Computed maximum shift of a host atom, gap between filled and empty levels and outward shift of the neighbours for tungsten vacancies

For 8 tungsten vacancies, we calculated the maximum shift of a host atom, gap between filled and empty levels and outward shift of the neighbours with r2SCAN, using VASP, and the results are collected in the table below.

| crystal | crystal structure | defect | max. shift of a host atom (Å) | gap between filled and empty levels (eV) | mean outward shift of neighbours (Å) |
|---|---|---|---|---|---|
| NaLaW2O8 | I-4 | W vacancy (site 1 of 2), cell of 23 atoms | 1.1 | 0.8 | -0.4 |
| CaWO4 | I4_1/a | W vacancy, cell of 23 atoms | 1.1 | 0.9 | 0.6 |
| SrWO4 | I4_1/a | W vacancy, cell of 23 atoms | 0.6 | 2.0 | -0.5 |
| MnWO4 | P2/c | W vacancy, cell of 23 atoms | 0.4 | 0.4 | 0.3 |
| TiWN2 | Pmm2 | W vacancy, cell of 31 atoms | 0.1 | 0.0 | 0.1 |
| W2MoSi6 | C222 | W vacancy, cell of 35 atoms | 0.1 | 0.0 | -0.1 |
| WMo2Si6 | C222 | W vacancy, cell of 35 atoms | 0.1 | 0.0 | -0.1 |
| WO3 | ReO3 type | W vacancy, cell of 31 atoms | 0.0 | 0.0 | 0.0 |

In general, the maximum shift of a host atom is larger where the gap between filled and empty levels is larger, although the trend is not strict. The trend does not hold for the W vacancy in SrWO4 and the W vacancy in NaLaW2O8. Although the gap between filled and empty levels of the W vacancy in SrWO4, 2.0 eV, is larger than that of the W vacancy in NaLaW2O8, 0.8 eV, its maximum shift of a host atom is smaller, at 0.6 Å against 1.1 Å. Averaged over the 5 crystals that contain oxygen, the gap between filled and empty levels is 0.8 eV, compared with 0.0 eV for the remaining ones.